Calculated shear modulus and minimum optical phonon frequency of crystals that contain selenium

The table below lists shear modulus and minimum optical phonon frequency for 18 crystals that contain selenium. All values were calculated at the Stillinger-Weber level with LAMMPS 22 Jul 2025.

| crystal | structure | shear modulus (GPa) | min. optical phonon at Γ (cm⁻¹) |
|---|---|---|---|
| Zn4TeSe3 | P-43m | 33 | 106.5 |
| Zn3TeSeS | Imm2 | 34 | 88.6 |
| Zn6TeSe3S2 | Cm | 33 | 71.9 |
| Cd7HgSe8 | Cm | 30 | 64.9 |
| Cd2Hg2SeS3 | Cm | 30 | 62.5 |
| Zn3Te2Se | Cmc2_1 | 28 | 56.6 |
| Cd6SeS5 | P-4m2 | 40 | 54.8 |
| Cd10Se9S | Cm | 32 | 41.8 |
| CdHg3Te3Se | Pmm2 | 17 | 41.3 |
| Zn2CdHgSe4 | P3m1 | 27 | 41.2 |
| ZnCd2HgSe4 | P3m1 | 27 | 39.9 |
| Zn5HgSe3S3 | P3m1 | 31 | 36.6 |
| Hg5Te3Se2 | I-4m2 | 16 | 30.7 |
| Hg4Te2SeS | R3m | 16 | 28.4 |
| Zn6Hg2SeS7 | P3m1 | 28 | 25.0 |
| Cd7HgSe8 | P3m1 | 29 | 24.2 |
| Hg7Se2S5 | R3m | 22 | 21.5 |
| Hg6Te3Se2S | P3m1 | 16 | 20.1 |

Averaged over the 12 crystals that contain mercury, the shear modulus is 24 GPa, against 33 GPa for the remaining crystals. The shear modulus and the minimum optical phonon frequency broadly rise together: a higher shear modulus usually comes with a higher minimum optical phonon frequency. Cd7HgSe8 (P3m1) and CdHg3Te3Se do not follow this tendency. Cd7HgSe8 (P3m1) has the higher shear modulus (29 GPa against 17 GPa), but its minimum optical phonon frequency (24.2 cm⁻¹) is lower than that of CdHg3Te3Se (41.3 cm⁻¹). The same inconsistency appears for Zn5HgSe3S3 relative to Zn3Te2Se. Zn5HgSe3S3 has the higher shear modulus (31 GPa vs. 28 GPa), whereas its minimum optical phonon frequency is lower (36.6 cm⁻¹ vs. 56.6 cm⁻¹).